Results for crystals that contain nitrogen: volume per atom, minimum direct gap and density

For 8 crystals that contain nitrogen, the volume per atom, minimum direct gap and density were calculated with PBE+D4 using CP2K and are given below.

| crystal | volume per atom (Å³) | minimum direct gap (eV) | density (g/cm³) |
|---|---|---|---|
| Sr2NCl (R-3m) | 23.0 | 1.92 | 4.048 |
| AlGa6InN8 (P-42m) | 11.9 | 1.49 | 5.872 |
| GaBPN (P3m1) | 11.8 | 0.55 | 4.429 |
| MgSiN2 (R3m) | 11.0 | 1.60 | 3.045 |
| GaAlN2 (P-4m2) | 10.9 | 2.88 | 4.730 |
| Al5Ga3N8 (P-4) | 10.8 | 3.25 | 4.379 |
| MgSiN2 (R-3m) | 8.5 | 5.05 | 3.940 |
| AlBN2 (P-4m2) | 8.0 | 3.09 | 3.409 |

A larger minimum direct gap mostly goes with a smaller volume per atom. Sr2NCl departs from this trend: its minimum direct gap of 1.92 eV exceeds the 0.55 eV of GaBPN, yet its volume per atom of 23.0 Å³ is larger than the 11.8 Å³ of GaBPN. At the extremes of volume per atom lie Sr2NCl, with 23.0 Å³, and AlBN2, with 8.0 Å³.